## Calculated density of states near the Fermi level and work function for films that contain carbon

The table below covers 9 films that contain carbon. Its columns give the density of states near the Fermi level and work function. None of these values was measured. They come from LDA calculations in CP2K 2026.2. The crystal structures were relaxed beforehand with a different method, PBEsol.

```
crystal           crystal structure                    film  DOS within 0.2 eV of the Fermi level (states/eV per atom)  work function (eV)
Ti4CO(110)                        –  7 Å, Ti at the surface                                                       1.26                 3.1
Ti8Mn4C3O3(110)                   –  7 Å, Mn at the surface                                                       0.80                 3.1
Zr2CS(11-20)               P6_3/mmc                   8.5 Å                                                       0.47                 3.6
Ca2Y2As2C(11-20)              P-6m2                   6.2 Å                                                       0.69                 3.7
Zr3CN2(10-10)                 P-3m1                  11.3 Å                                                       0.33                 3.9
CrMo3C2N2(11-20)              P-3m1                   4.2 Å                                                       0.75                 4.5
SnC(11-20)                     P3m1                   5.3 Å                                                       0.42                 4.6
Si3C(11-20)                     R3m                   9.9 Å                                                       0.30                 4.8
Si2C(11-20)                    P3m1                   4.8 Å                                                       0.38                 5.2
```

The density of states near the Fermi level and the work function mostly move in opposite directions here. Where the density of states near the Fermi level is higher, the work function is usually smaller. CrMo3C2N2(11-20) and Zr2CS(11-20) break the pattern. CrMo3C2N2(11-20) has the higher density of states near the Fermi level, at 0.75 states/eV per atom against 0.47 states/eV per atom. Its work function, 4.5 eV, is larger than the 3.6 eV of Zr2CS(11-20). Ti4CO(110) has the highest density of states near the Fermi level in the table, at 1.26 states/eV per atom. Si3C(11-20) has the lowest density of states near the Fermi level, at 0.30 states/eV per atom.